Below are shear modulus and formation energy of 6 crystals that contain selenium, all computed with PBEsol using GPAW.

```
crystal,structure,shear modulus (GPa),formation energy (eV/atom)
ZnHgSe2,P3m1,18.61,-0.41
CdSe,zinc blende,15.67,-0.57
Li2Ga2TeSe3,Fmm2,15.23,-0.78
ScInSe3,P6_3/mmc,14.40,-0.95
CsLiSe,P4/nmm,12.97,-1.21
SrLi4Se2I2,P4/mmm,10.58,-1.37
```

- ZnHgSe2 shows the highest formation energy here (-0.41 eV/atom), while SrLi4Se2I2 shows the lowest (-1.37 eV/atom).
- In this table, the shear modulus follows the formation energy in rank for every crystal.
- Crystals that contain lithium (3 in all) average -1.12 eV/atom in formation energy, against -0.64 eV/atom for the remaining ones.